Below are the Debye temperature, minimum direct gap, Young's modulus and density for 11 crystals of four elements. All values come from LDA calculations that I ran in Quantum ESPRESSO. I expect the LDA volumes to be slightly smaller than measured ones, which makes the densities slightly too high.

```
crystal    structure  elastic Debye temperature (K)  minimum direct gap (eV)  Young's modulus (GPa)  density (g/cm³)
ScAlGa2N4       Cmmm                            814                     0.52                 395.77             5.94
YScAlN3         P3m1                            750                     1.33                 324.71             5.11
Y2ScAlN4        Cmmm                            704                     0.25                 309.67             5.23
BaSrTi2O6      Fm-3m                            671                     1.82                 309.92             5.81
ScAlIn2N4       Cmmm                            637                     1.21                 312.05             6.78
AlB2SbP2        P3m1                            577                     0.68                 189.67             3.95
Ba2TaAlO6      Fm-3m                            544                     3.63                 282.47             7.83
HfBN2Cl        I-4m2                            325                     3.17                  93.24             6.44
Cu2HgSiS4      I-42m                            307                     0.52                  86.71             5.51
SiGeSe2S2         C2                            237                     1.59                  40.23             3.87
ZnCd2HgS4      P-4m2                            227                     0.57                  56.62             5.67
```

The data show a positive link between Young's modulus and Debye temperature, although some crystals may not follow it. An example against the trend: ScAlIn2N4 has a higher Young's modulus than Y2ScAlN4, 312.05 GPa compared with 309.67 GPa, and still a lower Debye temperature, 637 K compared with 704 K. The 3 crystals that contain sulfur have a mean Young's modulus of 61.19 GPa. For the others the mean is 277.19 GPa. No crystal in the table exceeds ScAlGa2N4 in Young's modulus (395.77 GPa), and none falls below SiGeSe2S2 (40.23 GPa).